### Maximum atomic spin moment and density of states near the Fermi level in films with (11-20) faces

This table covers 8 films with (11-20) faces. It gives their maximum atomic spin moment and density of states near the Fermi level, calculated with RPBE. The program was GPAW. Structures: relaxed first with PBEsol, a separate method.

| crystal | crystal structure | film | max. spin moment of an atom (μB) | DOS within 0.2 eV of the Fermi level (states/eV per atom) |
|---|---|---|---|---|
| CrFeTe2(11-20) | P-3m1 | 6.0 Å | 3.0 | 0.88 |
| Co3Ag2Pd(11-20) | – | 8 Å, Pd at the surface | 1.9 | 1.06 |
| CoCu(11-20) | WC type | 4.9 Å | 1.8 | 1.07 |
| Co3CuAg2(11-20) | – | 8 Å, Cu at the surface | 1.8 | 0.95 |
| CoAg(11-20) | – | 8 Å, Ag at the surface | 1.8 | 1.00 |
| AlCo3Ag2(11-20) | – | 8 Å, Al at the surface | 1.8 | 0.72 |
| Ta3V2N5(11-20) | – | 7 Å, V at the surface | 1.3 | 0.30 |
| CoW(11-20) | WC type | 6.7 Å | 1.0 | 1.40 |

There is no clear link between the density of states near the Fermi level and the maximum atomic spin moment in these data. Of all entries, CrFeTe2(11-20) has the largest maximum atomic spin moment: 3.0 μB. At the other end is CoW(11-20), with 1.0 μB.